**Computed band gap, electron affinity, surface energy and mean nearest-neighbour distance for films with (001) faces**

Using PBE in the unnamed plane-wave code, we calculated the band gap, electron affinity, surface energy and mean nearest-neighbour distance of 8 films with (001) faces, and the results are listed below.

| crystal | crystal structure | film | band gap (eV) | electron affinity (eV) | surface energy (J/m²) | mean nearest-neighbour distance (Å) |
|---|---|---|---|---|---|---|
| RbCl(001) | rock salt | 6.7 Å | 4.683 | 1.314 | 0.1 | 3.29 |
| PbSeO3(001) | P2_1/m | 19.2 Å | 3.082 | 2.662 | 0.1 | 1.88 |
| TaInO4(001) | P2/c | 10.4 Å | 2.627 | 4.091 | 1.2 | 1.95 |
| MgSiO3(001) | C2/m | 11.1 Å | 2.589 | 3.482 | 1.4 | 1.70 |
| SiO2(001) | P4_2/mnm | 8.1 Å | 2.432 | 4.375 | 2.5 | 1.70 |
| PbSe(001) | rock salt | 9.4 Å | 0.808 | 3.723 | 0.2 | 3.01 |
| YSc2N3(001) | Cmcm | 7.0 Å | 0.491 | 2.825 | 1.0 | 2.22 |
| GeO2(001) | rutile | 8.7 Å | 0.487 | 6.546 | 1.9 | 1.84 |

Of all entries, GeO2(001) has the largest electron affinity at 6.546 eV, and RbCl(001) has the smallest electron affinity at 1.314 eV. In most cases, the crystals with a higher surface energy also show a larger electron affinity.

Counterexample: MgSiO3(001), surface energy 1.4 J/m², electron affinity 3.482 eV, against TaInO4(001), surface energy 1.2 J/m², electron affinity 4.091 eV. The surface energy is higher for MgSiO3(001), the electron affinity smaller. The 5 crystals that contain oxygen have a mean electron affinity of 4.231 eV. The rest average 2.621 eV.